The table below contains 11 crystals that contain aluminium, together with their density, formation energy and volume per atom as calculated in Quantum ESPRESSO with PBE. The mean atomic mass follows from the chemical formula alone and is not a result of the calculations.

| crystal | structure | density (g/cm³) | formation energy (eV/atom) | mean atomic mass (u) | volume per atom (Å³) |
|---|---|---|---|---|---|
| AlB2N3 | I-4m2 | 3.4 | −0.977 | 15.10 | 7.39 |
| YAlGaN3 | Imm2 | 5.6 | −0.812 | 37.94 | 11.21 |
| ScAl3N4 | Cc | 3.3 | −1.391 | 22.74 | 11.56 |
| Ti6AlSiC4 | P-6m2 | 4.4 | −0.855 | 32.53 | 12.41 |
| Al3Ni | R-3m | 4.0 | −0.226 | 34.91 | 14.58 |
| Al4CuRh | I422 | 5.0 | −0.432 | 45.73 | 15.30 |
| Ti3Al2Cu | P2/m | 4.6 | −0.298 | 43.52 | 15.57 |
| TiTaAlMo | F-43m | 8.9 | −0.221 | 87.94 | 16.47 |
| AlMo2 | fluorite | 6.9 | 0.850 | 72.96 | 17.63 |
| Al2In3P5 | R3m | 3.8 | −0.370 | 55.33 | 24.12 |
| AlSb3P4 | P-4m2 | 4.0 | 0.174 | 64.52 | 26.52 |

Among these crystals, the formation energy of AlMo2 is the highest, at 0.850 eV/atom. That of ScAl3N4 is the lowest, at −1.391 eV/atom. As a general tendency, the mean atomic mass is higher where the formation energy is higher. An exception is found in Al3Ni and Al4CuRh: although the formation energy of Al3Ni is higher (−0.226 eV/atom against −0.432 eV/atom), its mean atomic mass is lower than that of Al4CuRh (34.91 u against 45.73 u). Among the crystals listed, 3 contain nitrogen. Their mean formation energy is −1.060 eV/atom, compared with −0.172 eV/atom for the rest.

Volumes calculated with PBE are as a rule slightly larger than measured ones, so the densities come out slightly too low. These calculations say nothing about whether each crystal can be made. Some of them exist only on paper.